### Distance to the site's neighbours and change in volume per atom for a set of point defects in crystals that contain hafnium

In this exercise we examine 13 point defects in crystals that contain hafnium. The table reports their distance to the site's neighbours and change in volume per atom, each calculated with PET-MAD-S 1.6+D3(BJ) as implemented in UPET.

```
crystal,crystal structure,defect,mean distance to neighbours (Å),change in volume (%)
Hf3SeS5,P3m1,20% Bi,3.1205,4.29
Zr2HfSe6,C2/m,"Bi-doped, cell of 36 atoms",2.8615,1.40
ZrHfSeS3,P3m1,"Cl-doped, cell of 24 atoms",2.6813,-0.87
Hf2PtSnS8,P2/m,6.25% As,2.6634,-1.52
ZrHfS4,P2/m,"As-doped, +2% biaxial strain in the (100) plane, cell of 24 atoms",2.6399,-0.57
Zr2HfSe4S2,P3m1,"P-doped, cell of 36 atoms",2.5428,-1.01
HfSe2,CdI2 type,12.5% P,2.5235,-2.65
HfS2,CdI2 type,"Ti-doped, cell of 27 atoms",2.4511,-1.77
HfIN,R-3m,"Y-doped, cell of 24 atoms",2.3272,1.65
Zr2HfTiO8,Cmmm,12.5% La,2.3203,2.61
HfNCl,R-3m,"O-doped, +1.6% biaxial strain in the (0001) plane, cell of 24 atoms",2.1804,-0.25
Sr2HfSnO6,I4/m,"Pb-doped, cell of 40 atoms",2.1263,1.34
Ba2HfPbO6,Fm-3m,"Sb-doped, cell of 40 atoms",2.0287,-1.58
```

No consistent connection between the change in volume per atom and the distance to the site's neighbours can be discerned in these data. The change in volume per atom ranges from -2.65 % for HfSe2 with 12.5% P to 4.29 % for Hf3SeS5 with 20% Bi.